### Films with (10-11) faces and their calculated band gap and electron affinity

The band gap and electron affinity of 8 films with (10-11) faces, calculated at the PBE level with GPAW, are listed in the table.

```
crystal          crystal structure             film  band gap (eV)  electron affinity (eV)
CaZn2As2(10-11)              P-3m1            9.7 Å          0.777                     3.9
BaCd2As2(10-11)              P-3m1            3.5 Å          0.878                     3.0
Ge(10-11)                 P6_3/mmc  7.8 Å, H-capped          0.881                     3.7
BaMg2Sb2(10-11)              P-3m1            7.4 Å          0.939                     3.5
In2O3(10-11)                  R-3c            6.9 Å          1.655                     6.2
NaSbO3(10-11)                  R-3           13.5 Å          1.826                     4.5
C(10-11)                  P6_3/mmc  8.7 Å, H-capped          2.427                     0.9
Al2O3(10-11)                  R-3c            6.0 Å          4.779                     3.3
```

Within this table, the electron affinity shows no systematic dependence on the band gap. When the crystals are divided according to whether they contain oxygen, mean electron affinities of 4.7 eV (for the 3 that do) and 3.0 eV (for the others) are obtained.